The surface energy, density of states near the Fermi level and mean nearest-neighbour distance of 9 films that contain nitrogen are listed below. They were computed with Quantum ESPRESSO, using PBEsol.

| crystal | crystal structure | film | surface energy (J/m²) | DOS within 0.2 eV of the Fermi level (states/eV per atom) | mean nearest-neighbour distance (Å) |
|---|---|---|---|---|---|
| Hf2CN(11-20) | R-3m | 8.1 Å | 3.450 | 0.344 | 2.1743 |
| ZrHfCN(010) | P2_1/m | 9.7 Å | 3.399 | 0.379 | 2.1936 |
| Al2RuN3(010) | Pmmn | 8.3 Å | 1.408 | 0.504 | 2.0095 |
| Ti4CN3(010) | C2/m | 7.5 Å | 3.242 | 0.395 | 2.0217 |
| TiVN2(110) | P4/mmm | 10.3 Å | 1.297 | 0.676 | 2.0124 |
| ZrTi2N3(010) | Immm | 8.7 Å | 1.507 | 0.482 | 2.0802 |
| Zr2NbCN2(010) | Imm2 | 4.5 Å | 1.656 | 0.422 | 2.1676 |
| Zr2NbN3(10-10) | P-3m1 | 8.3 Å | 2.739 | 0.556 | 2.1153 |
| TaNbN(100) | P4/nmm | 6.2 Å | 2.696 | 0.811 | 2.0966 |

Of all crystals in the table, Hf2CN(11-20) has the highest surface energy, at 3.450 J/m². The lowest surface energy belongs to TiVN2(110), at 1.297 J/m². As a tendency, the mean nearest-neighbour distance is larger in crystals whose surface energy is higher. This does not hold for every pair. The tendency fails for Ti4CN3(010) and Zr2NbCN2(010). Of the two, Ti4CN3(010) has the higher surface energy, with 3.242 J/m² against 1.656 J/m². But the mean nearest-neighbour distance of Ti4CN3(010) is smaller: 2.0217 Å against 2.1676 Å. The surface energy averages 2.937 J/m² over the 4 crystals that contain carbon. Over the rest it averages 1.929 J/m².